### Mean nearest-neighbour distance and lattice parameter c of crystals of space group C222

Calculations with PET-OMAD-S+D3(BJ) in UPET 0.3.1 gave the mean nearest-neighbour distance and lattice parameter c of 9 crystals of space group C222, which are listed in the table.

```
crystal     mean nearest-neighbour distance (Å)  c (Å)
W2MoSi6                                    2.53  6.528
WMo2Si6                                    2.53  6.513
Cr2MoSi6                                   2.44  6.326
HfSi2O6                                    1.65  5.968
AlIn2As3                                   2.50  5.896
Si2SnO6                                    1.65  5.861
TiSi2O6                                    1.64  5.806
Si2GeO6                                    1.63  5.659
Al2Ga4P3N3                                 2.03  4.923
```

- The lattice parameter c ranged from 4.923 Å for Al2Ga4P3N3 to 6.528 Å for W2MoSi6.
- A larger mean nearest-neighbour distance tended to go with a larger lattice parameter c in this table.
- Not every pair followed it. Al2Ga4P3N3 had a larger mean nearest-neighbour distance than TiSi2O6 (2.03 Å against 1.64 Å), but a lattice parameter c of 4.923 Å, which was smaller than the 5.806 Å of TiSi2O6.
- Averaged over the 3 crystals that contain molybdenum, the lattice parameter c was 6.456 Å. For the remaining crystals the mean was 5.686 Å.